The table lists the minimum direct gap and effective hole mass of 9 crystals of space group P-4m2, calculated with PW91 in FLEUR. Lattice parameters and atomic positions were fixed at the values from a PBEsol relaxation. The listed mean atomic mass derives from composition alone, not from the calculations.

| crystal | minimum direct gap (eV) | mean atomic mass (u) | hole mass (mₑ) |
|---|---|---|---|
| ScBN2 | 0.6 | 21 | 1.313 |
| ScInN2 | 2.0 | 47 | 1.118 |
| ZrTiPd2Sn2 | 0.5 | 98 | 0.761 |
| Bi2SeCl2O | 1.5 | 97 | 0.650 |
| GaAlN2 | 2.9 | 31 | 0.521 |
| ZnBeS2 | 3.2 | 35 | 0.446 |
| InAlN2 | 1.2 | 42 | 0.355 |
| InBN2 | 0.9 | 38 | 0.318 |
| Al2AsP | 1.5 | 40 | 0.297 |

ZrTiPd2Sn2 sits at the bottom of the minimum direct gap range with 0.5 eV, and ZnBeS2 at the top with 3.2 eV. No clear trend connects minimum direct gap with mean atomic mass in this set.